### Calculated band gap and formation energy for crystals that contain zinc

This table covers 12 crystals that contain zinc. Listed are band gap and formation energy, calculated at the HSE06 level with VASP 6.6.1. Unlike the other columns, mean atomic mass follows from the formula alone.

| crystal | structure | mean atomic mass (u) | band gap (eV) | formation energy (eV/atom) |
|---|---|---|---|---|
| ZnCdTe2 | Pmc2_1 | 108 | 1.765 | −0.59 |
| ZnInAsTe | R3m | 96 | 0.946 | −0.48 |
| CsZnAs | P-6m2 | 91 | 1.052 | −0.52 |
| ZnSnAs2 | I-42d | 83 | 0.703 | −0.27 |
| ZnBeTe2 | I-42d | 82 | 2.779 | −0.54 |
| ZnSe | R3m | 72 | 2.384 | −0.87 |
| Zn4CdSe3S2 | I-4m2 | 67 | 2.294 | −0.85 |
| MgZnSe2 | I-42d | 62 | 2.990 | −1.13 |
| Na4TiZn2SnSe6S2 | Cm | 58 | 1.627 | −0.98 |
| Zn3Be2Se4S | R3m | 56 | 3.121 | −0.85 |
| KZnP | P6_3/mmc | 45 | 1.640 | −0.51 |
| ZnSiO3 | R-3 | 28 | 5.890 | −2.30 |

The largest band gap in the table belongs to ZnSiO3 at 5.890 eV, the smallest to ZnSnAs2 at 0.703 eV. Band gap generally runs against formation energy: crystals whose formation energy is higher mostly have a smaller band gap. ZnBeTe2 and Na4TiZn2SnSe6S2 do not fit this pattern. Formation energy is higher for ZnBeTe2 (−0.54 eV/atom against −0.98 eV/atom), while its band gap is larger (2.779 eV against 1.627 eV).